In this exercise we look at 9 crystals of space group P-3m1 that contain tin. For each one, the mean nearest-neighbour distance and maximum zone-centre phonon frequency without LO shift were calculated with LDA, using CP2K.

| crystal | mean nearest-neighbour distance (Å) | max. phonon at Γ, no LO shift (cm⁻¹) |
|---|---|---|
| SnPb2Te2S | 3.024 | 183.52 |
| Ge3Sn | 2.463 | 278.83 |
| AgSn | 2.894 | 159.49 |
| Sn6SeS5 | 2.856 | 229.38 |
| Si5Sn | 2.371 | 492.88 |
| TiSnS4 | 2.470 | 373.93 |
| TiSnSe4 | 2.608 | 276.60 |
| Al2CdSnO6 | 1.904 | 839.37 |
| ZnNiSn2 | 2.523 | 241.27 |

Comparing the columns, crystals with a higher maximum zone-centre phonon frequency without LO shift mostly have a smaller mean nearest-neighbour distance. Compare SnPb2Te2S and AgSn. SnPb2Te2S has the higher maximum zone-centre phonon frequency without LO shift, 183.52 cm⁻¹ against 159.49 cm⁻¹. But its mean nearest-neighbour distance, 3.024 Å, is larger than the 2.894 Å of AgSn. Of all the crystals listed, SnPb2Te2S has the largest mean nearest-neighbour distance, 3.024 Å, while Al2CdSnO6 has the smallest, 1.904 Å.